The table lists the density, volume per atom and density of states near the Fermi level of 15 crystals that contain antimony, calculated with vdW-DF-C09 in SIESTA. Unlike the other columns, the mean atomic mass is determined by the composition alone and does not come from the calculations.

| crystal | structure | density (g/cm³) | volume per atom (Å³) | mean atomic mass (u) | DOS within 0.2 eV of the Fermi level (states/eV per atom) |
|---|---|---|---|---|---|
| ScGeSbTe4 | R3m | 6.0 | 29.9 | 107 | 0.1 |
| GaSbTeSe2 | C2/m | 6.0 | 26.2 | 95 | 0.3 |
| InBSbN | Pmm2 | 5.9 | 18.3 | 65 | 0.3 |
| GaSbTe3 | R3m | 6.6 | 29.1 | 115 | 0.3 |
| GaIn3SbN3 | Pm | 6.2 | 19.2 | 72 | 0.2 |
| AlBSb2 | R3m | 4.9 | 24.0 | 70 | 0.0 |
| NiSb2Te4 | R-3m | 7.0 | 27.5 | 116 | 0.7 |
| Y3Sc3FeSb2 | Amm2 | 5.5 | 23.5 | 78 | 1.0 |
| InGeSbSe4 | R3m | 6.0 | 24.8 | 89 | 0.4 |
| CrSb2 | Pnnm | 7.5 | 21.9 | 99 | 0.6 |
| InBSbN | R3m | 6.2 | 17.5 | 65 | 0.1 |
| GaInSbAs | R3m | 5.4 | 29.3 | 95 | 0.1 |
| GaSb | R-3m | 5.4 | 29.6 | 96 | 0.0 |
| GaSbCl | P-3m1 | 5.1 | 24.6 | 76 | 0.4 |
| InSb | R-3m | 7.0 | 28.2 | 118 | 0.6 |

At the upper end of the range of volume per atom lies ScGeSbTe4 with 29.9 Å³. At the lower end lies InBSbN (R3m) with 17.5 Å³. A tendency is seen for the volume per atom to be larger where the mean atomic mass is higher. Against this tendency, the volume per atom of NiSb2Te4 (27.5 Å³) is smaller than that of GaSb (29.6 Å³), even though the mean atomic mass of NiSb2Te4 (116 u) is higher than that of GaSb (96 u).